**Crystals of space group I4/m: minimum direct gaps**

Listed here are 16 crystals of space group I4/m together with their minimum direct gaps. The values were computed with r2SCAN in GPAW. The mean atomic mass requires no calculation of the kind described here. It is fixed by the formula.

| crystal | minimum direct gap (eV) | mean atomic mass (u) |
|---|---|---|
| Rb2KScF6 | 7.6 | 36.90 |
| Sr2HfSnO6 | 5.0 | 56.84 |
| Mg4ZnO5 | 4.8 | 24.26 |
| Sr2ScNbO6 | 3.5 | 40.91 |
| SrTiO3 | 3.4 | 36.70 |
| Ba2CaWO6 | 3.4 | 59.46 |
| YAl4N5 | 3.3 | 26.69 |
| ZrSnPb2O6 | 2.9 | 72.03 |
| PbZrO3 | 2.7 | 69.28 |
| Ba2NbBiO6 | 2.5 | 67.25 |
| Ba2WPbO6 | 2.3 | 76.17 |
| NbPb2BiO6 | 2.0 | 81.23 |
| TiSnO3 | 1.5 | 42.91 |
| Ga2Te5 | 1.4 | 111.06 |
| ZnCd4O5 | 1.3 | 59.50 |
| B2Te5 | 1.3 | 94.23 |

In general, the minimum direct gap is smaller where the mean atomic mass is higher. Compared with YAl4N5, Sr2HfSnO6 has a higher mean atomic mass, 56.84 u against 26.69 u. Its minimum direct gap, however, is larger: 5.0 eV against 3.3 eV. Although Rb2KScF6 and SrTiO3 are close in mean atomic mass, at 36.90 u and 36.70 u, their minimum direct gap is 7.6 eV and 3.4 eV respectively.